### Elastic constant C13, formation energy and longitudinal speed of sound of crystals that contain titanium

This table gives calculated elastic constant C13, formation energy and longitudinal speed of sound of 7 crystals that contain titanium. The calculations were done with PBEsol in the unnamed code.

| crystal | C13 (GPa) | formation energy (eV/atom) | longitudinal speed of sound (km/s) |
|---|---|---|---|
| Ti2Al5Ru (P4/mmm) | 98.3 | -0.347 | 6.859 |
| Sr3Ti2RuO9 (P-3m1) | 125.0 | -2.814 | 7.656 |
| TiTaSi2 (R-3m) | 131.6 | -0.314 | 5.345 |
| Ti2MoCN2 (I4mm) | 135.3 | -1.124 | 8.841 |
| Ti5Ni3 (P4/mmm) | 141.8 | -0.315 | 5.956 |
| TiMo8 (I4/mmm) | 158.5 | -0.089 | 6.473 |
| TiCo3Rh3Mo (P4mm) | 197.8 | -0.325 | 6.754 |

For most crystals, the higher the longitudinal speed of sound, the lower the formation energy. The trend does not always hold. Ti2MoCN2 has a higher longitudinal speed of sound than Sr3Ti2RuO9 (8.841 km/s against 7.656 km/s), yet its formation energy is higher: -1.124 eV/atom compared with -2.814 eV/atom. TiMo8 has the highest formation energy in the table (-0.089 eV/atom), and Sr3Ti2RuO9 has the lowest formation energy (-2.814 eV/atom).